Calculations with HISS, run in the unnamed code, provide the electron affinity and ionisation energy of the 14 films with (11-20) faces below. Before these calculations, a relaxation with HSE06 fixed the crystal structures.

| crystal | crystal structure | film | electron affinity (eV) | ionisation energy (eV) |
|---|---|---|---|---|
| ZnSiO3(11-20) | R-3 | 7.1 Å | 3.1 | 8.790 |
| SrTa2O6(11-20) | P-31m | 10.6 Å | 2.7 | 9.386 |
| La2MgMnO6(11-20) | R-3 | 8.2 Å | 3.8 | 7.514 |
| La2MgHfO6(11-20) | R-3 | 5.7 Å | 1.4 | 6.956 |
| CuScO2(11-20) | R-3m | 9.6 Å | 1.3 | 5.462 |
| MgTiO3(11-20) | R3c | 7.6 Å | 3.1 | 8.698 |
| ZrZnN2(11-20) | P3m1 | 8.2 Å | 1.5 | 5.157 |
| RbGaSbH(11-20) | P3m1 | 8.7 Å | 2.4 | 4.585 |
| Zn2Cd2SeS3(11-20) | R3m | 8.0 Å | 3.7 | 6.883 |
| InHgPSe(11-20) | R3m | 12.6 Å | 4.4 | 6.022 |
| ZnTe(11-20) | P6_422 | 9.2 Å | 3.9 | 5.418 |
| ZnSe(11-20) | R3m | 10.0 Å | 3.4 | 6.694 |
| Pb5Te3Se2(11-20) | R-3m | 8.9 Å | 3.6 | 5.219 |
| MgZn2P2(11-20) | P-3m1 | 5.9 Å | 4.0 | 5.477 |

In these crystals, the electron affinity does not follow the ionisation energy in any clear way. ZrZnN2(11-20) and Pb5Te3Se2(11-20) have nearly the same ionisation energy (5.157 eV and 5.219 eV) but clearly different electron affinities (1.5 eV and 3.6 eV).